## Results on volume per atom and density for crystals of three elements

Calculations with MACE at the MACE-MPA-0 level have now been completed for 12 crystals of three elements, and the table gives their volume per atom and density.

| crystal | structure | volume per atom (Å³) | density (g/cm³) |
|---|---|---|---|
| Mg3Te2Se | P6_3mc | 32.0 | 3.5 |
| HoAuSn | half-Heusler | 25.2 | 10.6 |
| GeSnSe2 | P4/mmm | 25.2 | 5.8 |
| NaMnSb | P4/nmm | 24.1 | 4.6 |
| Na2MnCl4 | Pbam | 23.4 | 2.5 |
| TiTaRu2 | Pmma | 15.2 | 11.8 |
| TaAl2Ni | I-4m2 | 14.8 | 8.3 |
| LiAl2Pd | Heusler | 14.2 | 4.9 |
| TiPdSi2 | P4/mmm | 14.0 | 6.3 |
| LaCo2B2 | I4/mmm | 13.1 | 7.0 |
| VCu3O4 | I-42m | 12.2 | 5.2 |
| Y2Ti4O9 | R3 | 11.4 | 5.0 |

In this table, density and volume per atom show no clear relation to each other. Dividing the mean atomic mass by the volume per atom yields the density. If mass is given in u and volume in Å³, the factor 1.6605 turns it into g/cm³.